## Tabulated density, Fermi velocity, degree of spin polarisation near the Fermi level and formation energy of crystals that contain aluminium

Listed below are 18 crystals that contain aluminium together with their density, Fermi velocity, degree of spin polarisation near the Fermi level and formation energy, as calculated with PBEsol using Quantum ESPRESSO 7.5.

| crystal | density (g/cm³) | mean Fermi velocity (×10⁵ m/s) | degree of spin polarisation (%) | formation energy (eV/atom) |
|---|---|---|---|---|
| AlCoCu (P3m1) | 6.94 | 2.5 | 52.7 | −0.01 |
| AlCoCu2 (P3m1) | 7.52 | 3.2 | 42.7 | −0.01 |
| TaMn2Al (Heusler) | 10.15 | 2.3 | 93.4 | −0.31 |
| AlCo2Ag (Heusler) | 8.38 | 2.1 | 64.9 | 0.08 |
| NbAlCo2 (Heusler) | 7.73 | 2.9 | 39.2 | −0.41 |
| CrAlCo2 (Heusler) | 7.30 | 1.2 | 99.0 | −0.20 |
| AlFe2Cu (Pmmm) | 7.14 | 3.7 | 29.3 | −0.08 |
| CrAlFe2 (Heusler) | 7.22 | 1.3 | 81.6 | −0.18 |
| AlCoNi (I4mm) | 7.19 | 1.9 | 58.9 | −0.28 |
| AlCo3 (Cu3Au type) | 7.69 | 1.6 | 85.0 | −0.16 |
| Al2CoNi (R3m) | 5.67 | 2.3 | 46.4 | −0.07 |
| AlCoPt2 (R3m) | 14.54 | 3.0 | 35.5 | −0.28 |
| AlCoNiPt (P4mm) | 11.61 | 2.3 | 45.4 | −0.31 |
| AlCoRh (P3m1) | 8.33 | 3.0 | 38.7 | −0.24 |
| Al2CoCu (R3m) | 5.66 | 3.3 | 49.8 | 0.00 |
| MnAl3 (Cu3Au type) | 4.06 | 4.2 | 37.6 | −0.13 |
| AlCoNi (P3m1) | 7.00 | 2.3 | 38.2 | −0.13 |
| AlFe2W (Heusler) | 11.03 | 1.9 | 85.8 | −0.23 |

In general, a higher Fermi velocity goes with a lower degree of spin polarisation near the Fermi level, although the trend is not strict. The trend does not hold for Al2CoCu and AlCoNi (P3m1). Although the Fermi velocity of Al2CoCu is higher, at 3.3 ×10⁵ m/s compared with 2.3 ×10⁵ m/s, its degree of spin polarisation near the Fermi level is higher: 49.8 % against 38.2 %. With 99.0 %, the degree of spin polarisation near the Fermi level of CrAlCo2 is the highest in the table. That of AlFe2Cu, 29.3 %, is the lowest.